The workflow computed mean nearest-neighbour distance and density for 12 crystals of space group P4mm. It used SCAN as the method and GPAW 26.7.0 as the program. The results are collected in the following table. Unlike the other values, the mean atomic mass requires no calculation. The formula determines it.

```
crystal,mean nearest-neighbour distance (Å),mean atomic mass (u),density (g/cm³)
CaZrIn3Sn3,3.18,103.99,7.14
Ti2CuAg,2.67,66.79,7.23
Ti2CuAu,2.67,89.06,9.64
Hf2Si2SeS,2.62,87.36,8.41
Ti2CuPt,2.61,88.59,9.93
YMg2AsC,2.33,44.89,4.01
YMg2PC,2.28,36.10,3.29
SrTiO3,2.10,36.70,5.10
CsNbO3,2.10,54.76,5.11
KNbO3,2.08,36.00,4.65
BaTiO3,2.08,46.64,5.92
PbTiO3,1.98,60.61,7.68
```

Crystals with a higher mean atomic mass mostly have a larger mean nearest-neighbour distance as well. Compare PbTiO3 with YMg2PC. The mean atomic mass is 60.61 u for PbTiO3 and 36.10 u for YMg2PC, so it is higher for PbTiO3. The mean nearest-neighbour distance is 1.98 Å for PbTiO3 and 2.28 Å for YMg2PC, which is smaller for PbTiO3. The mean nearest-neighbour distance ranges from 1.98 Å for PbTiO3 to 3.18 Å for CaZrIn3Sn3. The results say nothing about whether every crystal can be made. Some of these crystals exist only on paper.